Density and volume per atom calculated for crystals that contain tantalum

The table gives the density and volume per atom calculated for 9 crystals that contain tantalum. The calculations were performed with VASP 6.6.1 at the PBEsol level. No calculation is involved in the mean atomic mass, which is fixed by the formula of each compound.

```
crystal,structure,density (g/cm³),mean atomic mass (u),volume per atom (Å³)
Ta2CdMo,Heusler,13.63,142.6,17.367
HfTaMo4,Cmmm,12.55,123.9,16.384
Ta4GeSnC4,P3m1,10.22,96.3,15.644
TaNbWMoAs8,Cm,9.29,96.1,17.181
Ta2WMoN4,P-6m2,14.01,87.2,10.337
TaNbW2O8,Pm,9.39,64.1,11.344
LaTa3O9,C2/m,7.51,63.5,14.043
Sr2HfTaO6,P4/mmm,7.83,63.1,13.371
HfTaSiO6,Imm2,9.28,53.7,9.617
```

In most cases, the volume per atom is larger where the mean atomic mass is higher. A deviation is observed for Ta2WMoN4 compared with LaTa3O9. Its mean atomic mass is higher (87.2 u against 63.5 u), but its volume per atom (10.337 Å³) is smaller than that of LaTa3O9 (14.043 Å³). Averaged over the 4 crystals that contain oxygen, the volume per atom is 12.094 Å³. For the rest of the table, the average is 15.383 Å³.